Crystals that contain scandium: static permittivity and formation energy

This page gathers static permittivity and formation energy for 8 crystals that contain scandium. None of these numbers are measured. They come from PBEsol calculations run in VASP.

\begin{tabular}{lrrr}
\hline
crystal & structure & static relative permittivity & formation energy (eV/atom) \\
\hline
ScInO3 & C2/m & 18.51 & -2.583 \\
ScAlBi2O6 & R-3 & 62.99 & -2.317 \\
ScN & zinc blende & 13.20 & -1.721 \\
ScAlN2 & R-3m & 31.40 & -1.667 \\
Sc2AlInN4 & R-3m & 36.52 & -1.263 \\
Sc2GaInN4 & P2/m & 64.65 & -0.990 \\
ScBN2 & P3m1 & 35.91 & -0.821 \\
ScCdPS & R3m & 11.75 & -0.810 \\
\hline
\end{tabular}

Sorting by formation energy does not bring any clear order into static permittivity for this set. Compare ScBN2 and ScCdPS. Their formation energy is close (-0.821 eV/atom versus -0.810 eV/atom), while their static permittivity is not (35.91 versus 11.75).